What follows is a table of density of states near the Fermi level and Fermi velocity for 16 crystals of space group R-3m, computed with PBEsol in GPAW. The crystal structures had been relaxed with PBE before these calculations. Unlike the other columns, the mean atomic mass follows from the formula alone.

```
crystal  mean atomic mass (u)  DOS within 0.2 eV of the Fermi level (states/eV per atom)  mean Fermi velocity (×10⁵ m/s)
TaVC2                    64.0                                                      0.413                             4.9
VMnN2                    33.5                                                      0.720                             3.6
CoPt                    127.0                                                      1.089                             3.8
Cd2AsBr                  94.9                                                      0.221                             5.8
TaAl                    104.0                                                      0.649                             4.7
NbCu                     78.2                                                      0.897                             5.2
TaWC2                    97.2                                                      0.389                             7.2
CuRh                     83.2                                                      1.400                             3.3
TiTaC2                   63.2                                                      0.302                             6.6
TiNb                     70.4                                                      1.636                             3.9
AgPt                    151.5                                                      0.420                             8.1
Zr2CN                    52.1                                                      0.256                             8.1
Cd2AsCl                  83.8                                                      0.212                             5.7
Cu2SO                    43.8                                                      0.522                             4.8
HgSbS2                   96.6                                                      0.510                             6.2
Cd2AsI                  106.7                                                      0.246                             5.8
```

There is a tendency for density of states near the Fermi level and Fermi velocity to move in opposite directions: where the density of states near the Fermi level is higher, the Fermi velocity is usually lower. AgPt goes against this: its density of states near the Fermi level is higher than that of Cd2AsCl (0.420 states/eV per atom against 0.212 states/eV per atom), yet its Fermi velocity is higher, 8.1 ×10⁵ m/s against 5.7 ×10⁵ m/s. Between TaVC2 and AgPt there is little difference in density of states near the Fermi level (0.413 states/eV per atom vs. 0.420 states/eV per atom), but a clear one in Fermi velocity (4.9 ×10⁵ m/s vs. 8.1 ×10⁵ m/s).